We calculated the band gaps of 6 crystals of space group Cmc2_1 that contain fluorine with r2SCAN in VASP 6.6.1, and the results are listed below. The mean atomic mass is included for reference and follows from the formula alone.

| crystal | mean atomic mass (u) | band gap (eV) |
|---|---|---|
| BaZnF4 | 46.5 | 5.39 |
| SrZnF4 | 38.2 | 5.09 |
| ZnPbF4 | 58.1 | 4.95 |
| Pb3IF5 | 93.7 | 3.49 |
| BaCoF4 | 45.4 | 1.64 |
| BaCuF4 | 46.1 | 0.00 |

The band gap ranges from 0.00 eV for BaCuF4 up to 5.39 eV for BaZnF4. We looked for a connection between the mean atomic mass and the band gap in these data, but there is no clear one. Taking the 3 crystals that contain zinc on their own, their band gap averages 5.14 eV. For the remaining crystals the mean is 1.71 eV. Compare BaZnF4 with BaCuF4: the mean atomic mass is almost equal, 46.5 u against 46.1 u, while the band gap is 5.39 eV against 0.00 eV.